Each row of the table is one of 12 crystals of space group I-4m2, and the columns give the volume per atom and formation energy. These values were obtained by calculation with r2SCAN in the unnamed code.

| crystal | volume per atom (Å³) | formation energy (eV/atom) |
|---|---|---|
| GeBi2Te4 | 33.609 | -0.055 |
| In3Sb2As | 32.919 | -0.272 |
| GeSb2Te4 | 31.803 | 0.013 |
| ScGeBiTe4 | 31.771 | -0.480 |
| Sc2GeTe4 | 29.175 | -0.943 |
| In3AsP2 | 26.641 | -0.376 |
| GeSb2Se4 | 26.113 | -0.141 |
| GeSb2S4 | 23.056 | -0.156 |
| ZnBeTeSe | 22.683 | -0.642 |
| Li2InSbSe4 | 22.337 | -0.820 |
| In3AsN2 | 19.212 | -0.018 |
| ReMoB2 | 10.142 | -0.306 |

For volume per atom and formation energy, this table shows no clear relation.